The 12 crystals of space group Cmmm in this table are compared by Young's modulus, volume per atom and Debye temperature. The calculations used SevenNet-l3i5 and were run in SevenNet.

| crystal | Young's modulus (GPa) | volume per atom (Å³) | elastic Debye temperature (K) |
|---|---|---|---|
| SiGeO4 | 382.23 | 8.79 | 873.00 |
| YAl3N4 | 215.22 | 10.01 | 642.88 |
| MgMn2B2 | 203.55 | 10.05 | 613.11 |
| Mn2Ni9Pt | 184.45 | 11.42 | 388.73 |
| ZrGeO4 | 254.58 | 11.54 | 624.28 |
| Mg2ZnSnO4 | 93.53 | 11.73 | 375.18 |
| ScTaO4 | 228.79 | 12.20 | 528.09 |
| AlCoCu2 | 146.81 | 12.23 | 398.51 |
| Mn3Zn4Pt | 79.93 | 13.93 | 248.29 |
| Ba3Zr2HfO9 | 228.43 | 15.22 | 493.89 |
| LaZn2Pt3 | 101.81 | 18.66 | 216.19 |
| Sn4TeSe3 | 56.51 | 28.93 | 206.28 |

As a rule, a higher Young's modulus goes with a higher Debye temperature, though not in every case. The tendency does not hold for ScTaO4 and YAl3N4. The Young's modulus of ScTaO4, 228.79 GPa, is higher than that of YAl3N4, 215.22 GPa, but its Debye temperature, 528.09 K, is lower than the 642.88 K of YAl3N4.